Computed maximum zone-centre phonon frequency without LO shift and bulk modulus for crystals that contain aluminium

We calculated the maximum zone-centre phonon frequency without LO shift and bulk modulus of 12 crystals that contain aluminium with MACE-MPA-0, using MACE, and collect the results here.

| crystal | structure | max. phonon at Γ, no LO shift (cm⁻¹) | bulk modulus (GPa) |
|---|---|---|---|
| AlCuPt6 | P4/mmm | 207 | 217.9 |
| Zr2AlBiTe2 | P-4m2 | 233 | 79.3 |
| Al5Ag | P2/m | 257 | 81.7 |
| Al4Ga | I4/mmm | 264 | 77.2 |
| Al4InSb5 | R3m | 289 | 49.0 |
| Al2NiCu | Heusler | 318 | 148.4 |
| Al2Ga4As5P | P3m1 | 346 | 76.5 |
| Al5SbAs4 | R3m | 357 | 74.5 |
| Al4Ga3As3P4 | R3m | 413 | 84.9 |
| CrAlMoC | P6_3mc | 492 | 182.3 |
| Al4CoCuO8 | F-43m | 711 | 175.0 |
| Al6P2C3 | R-3m | 750 | 123.7 |

The maximum zone-centre phonon frequency without LO shift spans from 207 cm⁻¹ for AlCuPt6 to 750 cm⁻¹ for Al6P2C3. We see no clear trend linking the bulk modulus to the maximum zone-centre phonon frequency without LO shift in this set. Taking only the 3 crystals that contain phosphorus, the mean maximum zone-centre phonon frequency without LO shift is 503 cm⁻¹. The remaining crystals average 348 cm⁻¹.